## Calculated band gap, lattice parameter b, volume per atom and density of crystals of space group Pm that contain selenium

In this exercise we work with 10 crystals of space group Pm that contain selenium, whose band gap, lattice parameter b, volume per atom and density were computed at the r2SCAN level in GPAW 26.7.0.

```json
[
  {"crystal": "Nb2Mo2SeS5", "band gap (eV)": 0.00, "b (Å)": 3.304, "volume per atom (Å³)": 17.7, "density (g/cm³)": 5.787},
  {"crystal": "Nb2Mo2Se5S", "band gap (eV)": 0.00, "b (Å)": 3.380, "volume per atom (Å³)": 19.6, "density (g/cm³)": 6.815},
  {"crystal": "Ge6Sn2TeSe7", "band gap (eV)": 0.39, "b (Å)": 4.024, "volume per atom (Å³)": 25.2, "density (g/cm³)": 5.564},
  {"crystal": "ZnCdSeS", "band gap (eV)": 1.40, "b (Å)": 4.043, "volume per atom (Å³)": 23.8, "density (g/cm³)": 5.032},
  {"crystal": "Cd4SeS3", "band gap (eV)": 1.37, "b (Å)": 4.202, "volume per atom (Å³)": 26.1, "density (g/cm³)": 4.962},
  {"crystal": "MgZnCdHgSe4", "band gap (eV)": 1.08, "b (Å)": 4.215, "volume per atom (Å³)": 26.7, "density (g/cm³)": 5.588},
  {"crystal": "ZnCd3Se4", "band gap (eV)": 1.14, "b (Å)": 4.232, "volume per atom (Å³)": 27.1, "density (g/cm³)": 5.501},
  {"crystal": "Hg4SeS3", "band gap (eV)": 0.00, "b (Å)": 4.247, "volume per atom (Å³)": 27.2, "density (g/cm³)": 7.462},
  {"crystal": "Pb2TeSe", "band gap (eV)": 0.78, "b (Å)": 4.485, "volume per atom (Å³)": 32.2, "density (g/cm³)": 8.011},
  {"crystal": "TaNbSe5", "band gap (eV)": 0.00, "b (Å)": 4.988, "volume per atom (Å³)": 28.4, "density (g/cm³)": 5.584}
]
```

Next, set band gap against density. On the whole, the crystals with a larger band gap are those with a lower density. Compare Pb2TeSe with TaNbSe5. With 0.78 eV against 0.00 eV, Pb2TeSe has the larger band gap, and still its density is higher: 8.011 g/cm³ against 5.584 g/cm³. Turning to MgZnCdHgSe4 and Ge6Sn2TeSe7, we meet another exception. The band gap is larger for MgZnCdHgSe4 (1.08 eV) than for Ge6Sn2TeSe7 (0.39 eV), yet the density of MgZnCdHgSe4 is higher, at 5.588 g/cm³ compared with 5.564 g/cm³ for Ge6Sn2TeSe7. Splitting the table helps. For the 4 crystals that contain cadmium, the mean band gap is 1.25 eV, and for the remaining ones it is 0.20 eV. These calculations say nothing about whether each crystal can be made, and some are known only on paper.